**Table of energy above the bulk, minimum direct gap and mean nearest-neighbour distance for single layers**

For 12 single layers, we calculated the energy above the bulk, minimum direct gap and mean nearest-neighbour distance with PBE+D3 in CP2K 2026.2, and the results are gathered in the table below.

| crystal | energy above the bulk (J/m²) | minimum direct gap (eV) | mean nearest-neighbour distance (Å) |
|---|---|---|---|
| Bi3SbTe6 | 0.3 | 1.081 | 3.088 |
| Bi2Se2S | 0.4 | 1.263 | 2.899 |
| In2TeSe | 0.3 | 1.153 | 2.770 |
| SnSe2 | 0.3 | 1.100 | 2.755 |
| Sn2Se3S | 0.3 | 0.914 | 2.695 |
| InSe | 0.3 | 1.558 | 2.677 |
| Bi2S2O | 0.7 | 0.994 | 2.528 |
| GaInSeS | 0.3 | 1.251 | 2.523 |
| Mg2ZnCl6 | 0.2 | 4.731 | 2.513 |
| MgZnCl4 | 0.2 | 4.593 | 2.494 |
| PbO | 0.3 | 2.800 | 2.279 |
| AlClO | 0.2 | 6.205 | 2.016 |

Crystals with a larger minimum direct gap mostly have a lower energy above the bulk, although this is a tendency rather than a strict rule. Compare Bi2Se2S with Bi3SbTe6. Although the minimum direct gap of Bi2Se2S (1.263 eV) is larger than that of Bi3SbTe6 (1.081 eV), the energy above the bulk of Bi2Se2S (0.4 J/m²) is higher than that of Bi3SbTe6 (0.3 J/m²). For the 3 crystals that contain chlorine, the mean minimum direct gap comes to 5.176 eV. The remaining crystals average 1.346 eV.